### Distance to the site's neighbours and change in volume per atom across point defects in crystals that contain aluminium

Below are the distance to the site's neighbours and change in volume per atom of 10 point defects in crystals that contain aluminium. None of these numbers are measured. They come from PBEsol calculations done in the unnamed plane-wave code.

| crystal | crystal structure | defect | mean distance to neighbours (Å) | change in volume (%) |
|---|---|---|---|---|
| TiAl6Mo | C2/m | Pb-doped, cell of 48 atoms | 2.94 | 2.984 |
| Al | hcp | Cd-doped, cell of 48 atoms | 2.90 | 0.884 |
| AlIn3P4 | P-42m | 25% Se, −2.4% biaxial strain in the (001) plane | 2.65 | 4.026 |
| Al3In2Sb5 | R3m | 7.14% Si | 2.62 | -0.332 |
| Al2Ru | Fddd | 6.25% Mn | 2.60 | -0.316 |
| AlRu | CsCl type | Ge-doped, cell of 32 atoms | 2.55 | -0.001 |
| AlB5Sb6 | P3m1 | Si-doped, cell of 48 atoms | 2.52 | 1.856 |
| Al4SbAs3 | P-42m | 12.5% Si, +1.5% biaxial strain in the (001) plane | 2.50 | -0.625 |
| Ba3Al3Ga2 | P6_3/mmc | Cu-doped, cell of 32 atoms | 2.49 | -0.447 |
| AlIn6As7 | Cm | Ga-doped, cell of 28 atoms | 2.48 | -1.507 |

At the top end of the distance to the site's neighbours column sits Pb-doped TiAl6Mo with 2.94 Å. At the bottom end sits Ga-doped AlIn6As7 with 2.48 Å. If you compare distances to the site's neighbours and changes in volume per atom, the crystals with the larger distances to the site's neighbours mostly also have the larger changes in volume per atom. Al3In2Sb5 with 7.14% Si and Si-doped AlB5Sb6 are a case where the trend breaks. Although Al3In2Sb5 with 7.14% Si has the larger distance to the site's neighbours, at 2.62 Å versus 2.52 Å, its change in volume per atom is smaller, at -0.332 % versus 1.856 %.